## Calculated band gap, electron affinity and ionisation energy of sheets that contain sulfur

This table covers 16 sheets that contain sulfur. The band gap, electron affinity and ionisation energy shown for each were computed with r2SCAN+rVV10, and the runs were done in VASP. All calculations start from structures relaxed with PBE+D3(BJ).

\begin{tabular}{lrrrr}
\hline
crystal & form & band gap (eV) & electron affinity (eV) & ionisation energy (eV) \\
\hline
ZnPS3 & 2 layers & 2.7 & 3.63 & 6.304 \\
PtS2 & single layer & 2.0 & 4.64 & 6.664 \\
Al2SeS & 2 layers & 2.0 & 4.07 & 6.046 \\
Sb2S2IBr & 2 layers & 1.9 & 3.94 & 5.876 \\
GeS2 & single layer & 1.8 & 4.06 & 5.882 \\
InS & parallel, S over In & 1.8 & 4.55 & 6.368 \\
MoS2 & parallel, S over S & 1.7 & 4.23 & 5.899 \\
WS2 & turned 180°, S over a hollow & 1.6 & 3.91 & 5.467 \\
HfS2 & 2 layers & 1.5 & 5.19 & 6.656 \\
ZrHf2S6 & 2 layers & 1.4 & 5.27 & 6.675 \\
ZrS2 & turned 180°, S over Zr & 1.3 & 5.38 & 6.720 \\
ZrSnSe3S & single layer & 1.1 & 5.25 & 6.317 \\
MnS2 & single layer & 0.8 & 5.30 & 6.093 \\
NiPS3 & 2 layers & 0.7 & 4.94 & 5.639 \\
Bi2Se2S & 3 layers & 0.6 & 5.11 & 5.706 \\
ZrSnS4 & 3 layers & 0.4 & 6.44 & 6.861 \\
\hline
\end{tabular}

Of all the crystals listed, ZnPS3 has the largest band gap (2.7 eV) and ZrSnS4 the smallest (0.4 eV). On the whole, a larger electron affinity goes with a smaller band gap, but not in every case. One exception is PtS2, with an electron affinity of 4.64 eV and a band gap of 2.0 eV, compared with WS2, with an electron affinity of 3.91 eV and a band gap of 1.6 eV. Its electron affinity is larger, but its band gap is larger. Comparing ZrHf2S6 with NiPS3 gives a further exception. The electron affinity is larger for ZrHf2S6 (5.27 eV against 4.94 eV), but the band gap of ZrHf2S6 is larger (1.4 eV against 0.7 eV).